Below are substitution energy, gap between filled and empty levels and distance to the site's neighbours of 7 rhenium-doped crystals, calculated with r2SCAN+D3(BJ) using the unnamed plane-wave code.

\begin{tabular}{lrrrrr}
\hline
crystal & crystal structure & defect & substitution energy (eV) & gap between filled and empty levels (eV) & mean distance to neighbours (Å) \\
\hline
RuSi & P2\_13 & Re-doped, cell of 32 atoms & 0.938 & 0.0 & 2.69 \\
SnS2 & Fd-3m & Re-doped, cell of 24 atoms & 0.673 & 0.5 & 2.43 \\
Cu2ZnSnSe4 & I-42m & Re-doped, cell of 40 atoms & 2.278 & 0.0 & 2.38 \\
GaP & zinc blende & Re-doped, cell of 32 atoms & 2.377 & 0.9 & 2.29 \\
ZrO2 & P4\_2/nmc & Re-doped, cell of 48 atoms & 8.495 & 0.5 & 1.99 \\
Ta2O5 & Cmmm & Re-doped, cell of 28 atoms & 5.799 & 0.0 & 1.95 \\
SiO2 & P4\_2/mnm & Re-doped, cell of 48 atoms & 6.673 & 0.6 & 1.94 \\
\hline
\end{tabular}

Crystals with a larger distance to the site's neighbours mostly have a lower substitution energy. The trend does not hold for Re-doped RuSi and Re-doped SnS2. Although the distance to the site's neighbours of Re-doped RuSi is larger (2.69 Å versus 2.43 Å), its substitution energy is higher (0.938 eV versus 0.673 eV). These are neutral defects, and their energies take the pure elements as the source and sink of atoms.